### Crystals that contain oxygen: calculated minimum direct gaps

Here we look at 14 crystals that contain oxygen. Their minimum direct gaps, given in the table, come from calculations with PBE+D3(BJ) carried out in Quantum ESPRESSO 7.5. The calculations were done on structures relaxed beforehand with a separate method, PBEsol. The mean atomic mass in the table is not a result of the calculations but follows directly from the formula.

```
crystal,minimum direct gap (eV),mean atomic mass (u)
SiO2 (P3_221),6.13,20
KCuO2 (Cmcm),1.39,34
AlGa2InO6 (Cm),2.49,38
ZnO (P4_2/mnm),0.90,41
SnO2 (Pccn),0.58,50
GeO2 (P3_221),3.31,35
MgZn3O4 (P3m1),1.24,36
AlInO3 (R32),2.88,38
SiO2 (Pccn),5.66,20
KAuO2 (Cmcm),1.99,67
In2O3 (P-3m1),0.81,56
SbO2 (C2/c),2.40,51
SiGeO4 (Cmmm),3.12,27
GeO2 (P6_222),3.35,35
```

Broadly speaking, the crystals with a larger minimum direct gap are those with a lower mean atomic mass, though the link is a tendency rather than a rule. One exception is AlInO3 compared with KCuO2. Its minimum direct gap of 2.88 eV exceeds the 1.39 eV of KCuO2, while its mean atomic mass of 38 u is higher than the 34 u of KCuO2. Of all the crystals in the table, SiO2 (P3_221) has the largest minimum direct gap, 6.13 eV, and SnO2 the smallest, 0.58 eV. If we split the table, the 3 crystals that contain silicon come to a mean minimum direct gap of 4.97 eV, and the remaining ones to 1.94 eV.